**The mean nearest-neighbour distance and work function of films with (11-20) faces from calculation**

The calculations used PBEsol as implemented in GPAW. They were carried out for 10 films with (11-20) faces. The table gives the resulting mean nearest-neighbour distance and work function.

| crystal | crystal structure | film | mean nearest-neighbour distance (Å) | work function (eV) |
|---|---|---|---|---|
| TaB2(11-20) | P6/mmm | 7.7 Å | 1.975 | 4.818 |
| Ge3Sn2C(11-20) | P3m1 | 5.9 Å | 2.269 | 4.425 |
| Mn2BiAs(11-20) | P-6m2 | 3.8 Å | 2.468 | 4.379 |
| NbGaC2(11-20) | P-3m1 | 7.0 Å | 2.004 | 4.323 |
| AlNiCu(11-20) | P3m1 | 5.3 Å | 2.374 | 4.310 |
| Ti2SnO3(11-20) | – | 8 Å, Sn at the surface | 2.097 | 3.813 |
| Ta2C(11-20) | CdI2 type | 7.7 Å | 2.120 | 3.678 |
| Ba2Ag2CS(11-20) | P-6m2 | 8.5 Å | 2.490 | 3.192 |
| RbLi4La(11-20) | P6/mmm | 7.8 Å | 3.189 | 2.705 |
| SrLa(11-20) | WC type | 15.4 Å | 3.528 | 2.596 |

Where the mean nearest-neighbour distance is larger, the work function is mostly smaller. Mn2BiAs(11-20) and Ti2SnO3(11-20) go against this tendency. Mn2BiAs(11-20) has the larger mean nearest-neighbour distance, 2.468 Å against 2.097 Å. Yet its work function is larger, 4.379 eV against 3.813 eV. The tendency also fails for Ge3Sn2C(11-20) relative to NbGaC2(11-20). Here Ge3Sn2C(11-20) is the crystal with the larger mean nearest-neighbour distance, 2.269 Å as opposed to 2.004 Å. Its work function, however, is larger than that of NbGaC2(11-20), with 4.425 eV as opposed to 4.323 eV. No crystal in the table exceeds the mean nearest-neighbour distance of SrLa(11-20), which is 3.528 Å. None falls below that of TaB2(11-20), which is 1.975 Å.